Table of band gap, density and bulk modulus, crystals that contain barium

The table below lists band gap, density and bulk modulus for 13 crystals that contain barium, calculated with PBE in SIESTA 5.4.2.

```
crystal,structure,band gap (eV),density (g/cm³),bulk modulus (GPa)
Ba2LaNbO6,Fm-3m,3.0,6.0,123.2
Ba2AgIO6,Fm-3m,0.0,6.3,88.3
Ba2TaAlO6,Fm-3m,3.5,7.4,160.8
Ba2MgWO6,Fm-3m,2.8,7.0,122.7
Ba2TaSnO6,Fm-3m,0.0,7.1,122.4
BaPdO2,P4/mmm,0.0,6.9,95.8
Ba4Sr,I4/m,0.0,3.8,18.1
BaRuO3,cubic perovskite,0.0,7.1,150.3
BaCd2Sb2,P-3m1,0.0,6.1,41.5
BaCl2,fluorite,5.7,3.4,31.9
BaSrMgWO6,F-43m,2.8,6.6,127.7
BaSnS2,R-3m,1.4,4.5,47.7
BaSnO3,cubic perovskite,0.0,6.7,128.5
```

Bulk modulus ranges from 18.1 GPa for Ba4Sr to 160.8 GPa for Ba2TaAlO6. Crystals with a higher bulk modulus tend to have a higher density as well, though not without exceptions. The tendency breaks for BaSnO3 and Ba2TaSnO6. Although the bulk modulus of BaSnO3 (128.5 GPa) is higher than that of Ba2TaSnO6 (122.4 GPa), the density of BaSnO3 (6.7 g/cm³) is lower than that of Ba2TaSnO6 (7.1 g/cm³). For the 9 entries that contain oxygen, the average bulk modulus comes to 124.4 GPa, and for the remainder to 34.8 GPa.

The densities here are from PBE, which usually gives slightly too large volumes and therefore slightly too low densities.